Calculated density and Poisson's ratio, crystals of space group C222

The table covers 11 crystals of space group C222. Their density and Poisson's ratio were not measured but calculated, using MACE-MPA-0 as implemented in MACE. Mean atomic masses were taken from the formulas, not from the calculations.

```
crystal    density (g/cm³)  Poisson's ratio  mean atomic mass (u)
Al2B4PN5              3.23            0.269                    17
Al3P2N                2.61            0.321                    26
Al8CoCu3              4.42            0.337                    39
HfSiGe2O8             6.00            0.299                    40
ZrGe2SnO8             5.22            0.338                    40
Ta2WMoSi8             8.64            0.243                    72
CoCuSn8               7.58            0.359                   107
CoAgSn8               7.61            0.365                   112
CoAuSn8               8.26            0.358                   121
AuPdSn8               8.19            0.411                   125
AuPdBi8              11.08            0.423                   198
```

In most pairs of crystals, the one with the higher mean atomic mass also had the higher Poisson's ratio. An example that did not follow was Ta2WMoSi8 against Al3P2N. The mean atomic mass was 72 u for Ta2WMoSi8 and 26 u for Al3P2N, yet the Poisson's ratio of Ta2WMoSi8 (0.243) was lower than that of Al3P2N (0.321). The mean Poisson's ratio was 0.397 for the 3 crystals that contain gold and 0.316 for the rest. At the two ends of the range of Poisson's ratio stood AuPdBi8 with 0.423 and Ta2WMoSi8 with 0.243.